For 11 crystals of space group Pbam, volume per atom and density were calculated with MACE-MPA-0 using MACE 0.3.16. The results are listed below. Unlike the other columns, mean atomic mass follows from the formula alone.

\begin{tabular}{lrrr}
\hline
crystal & volume per atom (Å³) & mean atomic mass (u) & density (g/cm³) \\
\hline
Ga2Rh5As & 14.318 & 91.11 & 10.57 \\
Ti3Rh5 & 14.617 & 82.27 & 9.35 \\
Sr2PbO4 & 16.119 & 63.78 & 6.57 \\
Ca2PbO4 & 14.309 & 50.19 & 5.82 \\
Zn2SiO4 & 9.533 & 31.83 & 5.55 \\
Ca2SnO4 & 13.505 & 37.55 & 4.62 \\
Ca2GeO4 & 12.275 & 30.97 & 4.19 \\
Ca5Ga2As6 & 24.491 & 60.72 & 4.12 \\
Ca2Mn2O5 & 12.206 & 30.00 & 4.08 \\
Mg2SiO4 & 9.073 & 20.10 & 3.68 \\
Na2MnCl4 & 23.409 & 34.67 & 2.46 \\
\hline
\end{tabular}

At the top of the density range is Ga2Rh5As with 10.57 g/cm³. At the bottom is Na2MnCl4 with 2.46 g/cm³. In most pairs of crystals, the one with the higher mean atomic mass also has the higher density.

Ca5Ga2As6 and Zn2SiO4 do not fit this pattern. Mean atomic mass is higher for Ca5Ga2As6 (60.72 u against 31.83 u), while its density is lower (4.12 g/cm³ against 5.55 g/cm³). Ca5Ga2As6 is less dense than Zn2SiO4 despite its heavier atoms. Each atom of Ca5Ga2As6 occupies 24.491 Å³, compared with 9.533 Å³ for Zn2SiO4, and that accounts for the difference.